### Minimum optical phonon frequency and Debye temperature: results for crystals that contain tantalum

This table covers 6 crystals that contain tantalum. Listed are minimum optical phonon frequency and Debye temperature, calculated at the SevenNet-l3i5+D3(BJ) level with SevenNet.

```json
[
  {"crystal": "TaBi2AsO8 (P2/c)", "min. optical phonon at Γ (cm⁻¹)": 43.25, "elastic Debye temperature (K)": 295.8},
  {"crystal": "TaAlPb2O6 (P4/mmm)", "min. optical phonon at Γ (cm⁻¹)": 45.25, "elastic Debye temperature (K)": 460.3},
  {"crystal": "Li2TaOF5 (P3_1)", "min. optical phonon at Γ (cm⁻¹)": 60.60, "elastic Debye temperature (K)": 395.1},
  {"crystal": "Na2TaNbO6 (R3)", "min. optical phonon at Γ (cm⁻¹)": 66.74, "elastic Debye temperature (K)": 446.9},
  {"crystal": "Sr3TaAl3Si2O14 (P321)", "min. optical phonon at Γ (cm⁻¹)": 80.47, "elastic Debye temperature (K)": 479.3},
  {"crystal": "ScTa2AlO8 (P2)", "min. optical phonon at Γ (cm⁻¹)": 103.61, "elastic Debye temperature (K)": 498.2}
]
```

At the top of the Debye temperature range is ScTa2AlO8 with 498.2 K. At the bottom is TaBi2AsO8 with 295.8 K. The table shows a tendency for Debye temperature to be higher where minimum optical phonon frequency is higher.

Li2TaOF5 and TaAlPb2O6 run against this tendency. Li2TaOF5 has the higher minimum optical phonon frequency, 60.60 cm⁻¹ against 45.25 cm⁻¹, yet its Debye temperature is lower: 395.1 K against 460.3 K. Mean Debye temperature is 479.3 K for the 3 crystals that contain aluminium and 379.3 K for the rest.